Debye temperature, shear modulus, volume per atom and longitudinal speed of sound across crystals of space group Pm

The values in this table are Debye temperature, shear modulus, volume per atom and longitudinal speed of sound for 14 crystals of space group Pm, calculated in SevenNet 0.13.0 at the SevenNet-l3i5 level.

| crystal | elastic Debye temperature (K) | shear modulus (GPa) | volume per atom (Å³) | longitudinal speed of sound (km/s) |
|---|---|---|---|---|
| Ga4In2SbAs4P | 258 | 27.2 | 26.06 | 4.178 |
| GaInAsN | 245 | 22.7 | 19.18 | 4.070 |
| PdPt3Ge4 | 190 | 25.1 | 16.88 | 3.667 |
| InCu2Ag | 194 | 19.0 | 15.95 | 3.697 |
| Hf2NiPt5Si8 | 176 | 17.9 | 15.84 | 4.159 |
| NiPd3Si3Ge | 286 | 32.6 | 14.73 | 5.116 |
| V2NiPt5Si8 | 318 | 52.3 | 14.42 | 5.037 |
| NiRu3Si3Ge | 405 | 66.0 | 13.75 | 5.965 |
| HfNbCo4Mo2Si4 | 423 | 76.2 | 13.24 | 6.065 |
| Ni3IrSi3Ge | 343 | 48.2 | 13.17 | 5.307 |
| Co2Ni2SiGe3 | 329 | 40.6 | 13.04 | 5.296 |
| Nb2WCN2 | 415 | 76.5 | 11.63 | 6.205 |
| Co3NiCu4 | 410 | 68.1 | 11.29 | 5.661 |
| Hf4V2C3N3 | 510 | 131.3 | 11.07 | 6.144 |

On the whole, the Debye temperature rises along with the shear modulus: where the shear modulus is higher, the Debye temperature is usually higher too. PdPt3Ge4 and GaInAsN are a case where the trend breaks. Although PdPt3Ge4 has the higher shear modulus, at 25.1 GPa versus 22.7 GPa, its Debye temperature is lower, at 190 K versus 245 K. The highest Debye temperature in the table belongs to Hf4V2C3N3 (510 K), and the lowest to Hf2NiPt5Si8 (176 K).